The following table gives calculated values for 11 point defects in crystals that contain lead. The change in volume per atom and distance to the site's neighbours were computed with PBEsol, and all runs were performed with VASP.

```
crystal       crystal structure                                                                defect  change in volume (%)  mean distance to neighbours (Å)
MgPb2                     P-6m2                                                              12.5% Au                −0.667                             3.35
SnPb4TeSe4                  R3m                                                              8.33% Br                 1.016                             3.22
Pb7SeS6                    R-3m                                                              5.56% Br                 1.221                             3.16
Sn4Pb2Te3Se3               P2/m                                            Bi-doped, cell of 24 atoms                 0.144                             3.10
CdPbTeSe                    R3m                                                                25% Cl                −1.216                             3.07
PbCl2                      Pnma                                            Sn-doped, cell of 24 atoms                −0.151                             2.93
Pb2SeS                     R-3m  Sb-doped, +1.5% biaxial strain in the (0001) plane, cell of 28 atoms                −0.861                             2.85
Ni3Pb2Se2                  R-3m                                                              12.5% Ga                −1.969                             2.72
Rb2PbCl6                  Fm-3m                                            Bi-doped, cell of 36 atoms                 0.085                             2.59
PbF2                       Pnma                                            Ga-doped, cell of 24 atoms                −2.493                             2.37
PbO2                   P4_2/mnm                                            Ga-doped, cell of 24 atoms                −3.205                             2.02
```

Of the crystals in the table, Pb7SeS6 with 5.56% Br has the largest change in volume per atom, at 1.221 %, and Ga-doped PbO2 the smallest, at −3.205 %. Crystals with a larger change in volume per atom tend to have a larger distance to the site's neighbours as well, although the relation is not strict. One departure from the trend concerns Bi-doped Rb2PbCl6 and CdPbTeSe with 25% Cl. With a change in volume per atom of 0.085 %, Bi-doped Rb2PbCl6 lies above CdPbTeSe with 25% Cl at −1.216 %, but its distance to the site's neighbours, 2.59 Å, is smaller than that of CdPbTeSe with 25% Cl, 3.07 Å. A further exception is found for Bi-doped Sn4Pb2Te3Se3 and MgPb2 with 12.5% Au. The change in volume per atom of Bi-doped Sn4Pb2Te3Se3 is larger (0.144 % against −0.667 %), yet its distance to the site's neighbours is smaller than that of MgPb2 with 12.5% Au (3.10 Å against 3.35 Å).